Computed density of states near the Fermi level and Fermi velocity of selected crystals of three elements

This table collects calculated density of states near the Fermi level and Fermi velocity for 7 crystals of three elements. The calculations were carried out in FLEUR MaX-R8.1 with PBEsol. Prior to the calculations reported here, each structure was relaxed with r2SCAN. The mean atomic mass is fixed by the formula, so it is not one of the calculated results.

| crystal | structure | mean atomic mass (u) | DOS within 0.2 eV of the Fermi level (states/eV per atom) | mean Fermi velocity (×10⁵ m/s) |
|---|---|---|---|---|
| MgIr2Si | Heusler | 109.2 | 0.401 | 3.181 |
| Cd2TeSe | R-3m | 107.8 | 0.363 | 4.412 |
| BaAlSn | P-6m2 | 94.3 | 0.530 | 4.886 |
| TaNbB2 | P4/mmm | 73.9 | 0.204 | 5.505 |
| Sc2GeTe | R-3m | 72.5 | 0.189 | 5.571 |
| NiAu2Sn | Heusler | 142.8 | 0.628 | 5.583 |
| CaCdAu2 | Heusler | 136.6 | 0.383 | 9.255 |

Broadly speaking, the mean atomic mass and the density of states near the Fermi level rise together, though there are some exceptions. CaCdAu2 and BaAlSn are a case where the tendency fails, since CaCdAu2 has the higher mean atomic mass (136.6 u compared with 94.3 u) but a density of states near the Fermi level that is lower (0.383 states/eV per atom compared with 0.530 states/eV per atom). Looking at the density of states near the Fermi level, the two ends of the range are NiAu2Sn at 0.628 states/eV per atom and Sc2GeTe at 0.189 states/eV per atom.